The table lists the mean nearest-neighbour distance and band gap of 11 crystals of space group Pmmm that contain oxygen, calculated with r2SCAN in the unnamed plane-wave code.

```
crystal     mean nearest-neighbour distance (Å)  band gap (eV)
SrCaHfSnO6                               2.1959            4.4
Zr3TiO8                                  2.1401            2.1
Zr3GeO8                                  2.1253            1.6
BaCaTiRuO6                               2.1042            0.0
Sr2InCu3O7                               2.0280            0.0
HfTa3O8                                  2.0225            0.0
ZrHfTi2O8                                2.0028            2.3
ZrHf2SiO8                                1.9683            2.6
NiCuO2                                   1.8773            0.0
Si3SnO8                                  1.7988            4.0
Si3GeO8                                  1.7801            4.9
```

For these crystals, knowing the band gap says little about the mean nearest-neighbour distance. SrCaHfSnO6 shows the largest mean nearest-neighbour distance, 2.1959 Å. At the other end, Si3GeO8 has the smallest mean nearest-neighbour distance, 1.7801 Å.